### Calculated outward shift of the neighbours, defect formation energy, maximum gap near the Fermi level and maximum shift of a host atom for point defects in crystals that contain aluminium

Logged here are 13 point defects in crystals that contain aluminium with their outward shift of the neighbours, defect formation energy, maximum gap near the Fermi level and maximum shift of a host atom, computed at the PBEsol level using the unnamed code.

| crystal | crystal structure | defect | mean outward shift of neighbours (Å) | defect formation energy (eV) | max. gap near the Fermi level (eV) | max. shift of a host atom (Å) |
|---|---|---|---|---|---|---|
| Cs3AlF6 | Fm-3m | Al vacancy, cell of 39 atoms | 0.42 | 16.427 | 5.57 | 0.4 |
| Al2Ga2SnO8 | C2/m | Ga vacancy, cell of 38 atoms | 0.17 | 10.187 | 2.75 | 0.3 |
| Al5SbAs3P | R3m | Sb-on-As antisite (site 2 of 3), cell of 70 atoms | 0.14 | 0.794 | 0.39 | 0.2 |
| TaAlO4 | P2/c | Ta vacancy, cell of 23 atoms | 0.14 | 17.367 | 3.16 | 0.3 |
| Al2GaIn2P5 | R3m | In-on-Al antisite (site 1 of 2), cell of 30 atoms | 0.14 | 0.700 | 1.07 | 0.2 |
| AlGa5As3P3 | Cm | As-on-P antisite (site 1 of 3), cell of 36 atoms | 0.06 | 0.187 | 1.04 | 0.1 |
| AlIn2N3 | Cm | N vacancy (site 3 of 6), cell of 23 atoms | 0.04 | 2.961 | 1.08 | 0.3 |
| RbKAlAgF6 | F-43m | Ag vacancy, cell of 39 atoms | 0.04 | 0.406 | 3.81 | 0.3 |
| Al4GaSbAs4 | R3m | Ga-on-Al antisite (site 3 of 4), cell of 40 atoms | 0.00 | 0.266 | 0.42 | 0.0 |
| Al3GaO6 | Cm | O vacancy (site 2 of 6), cell of 29 atoms | -0.13 | 5.882 | 3.01 | 0.2 |
| Al3InAs3P | Pm | Al-on-In antisite, cell of 32 atoms | -0.14 | -0.657 | 1.44 | 0.1 |
| Na3LiAl4O8 | C2 | O vacancy (site 3 of 4), cell of 31 atoms | -0.18 | 6.014 | 2.76 | 0.4 |
| AlIn3N4 | P-43m | Al-on-In antisite, cell of 32 atoms | -0.21 | -2.601 | 0.55 | 0.2 |

- Maximum shift of a host atom and maximum gap near the Fermi level broadly go together here: a larger maximum shift of a host atom usually comes with a larger maximum gap near the Fermi level.
- It does not hold for the N vacancy in AlIn2N3 against the O vacancy in Al3GaO6: maximum shift of a host atom 0.3 Å against 0.2 Å, but maximum gap near the Fermi level 1.08 eV against 3.01 eV, so the maximum gap near the Fermi level of the N vacancy in AlIn2N3 is smaller.
- Taking only the 4 crystals that contain arsenic gives a mean maximum gap near the Fermi level of 0.82 eV. The rest of the table gives 2.64 eV.
- Of the crystals listed, the Al vacancy in Cs3AlF6 has the largest maximum gap near the Fermi level, at 5.57 eV, whilst the Sb-on-As antisite in Al5SbAs3P has the smallest, at 0.39 eV.

The defects are neutral, and their energies are for atoms exchanged with the pure elements.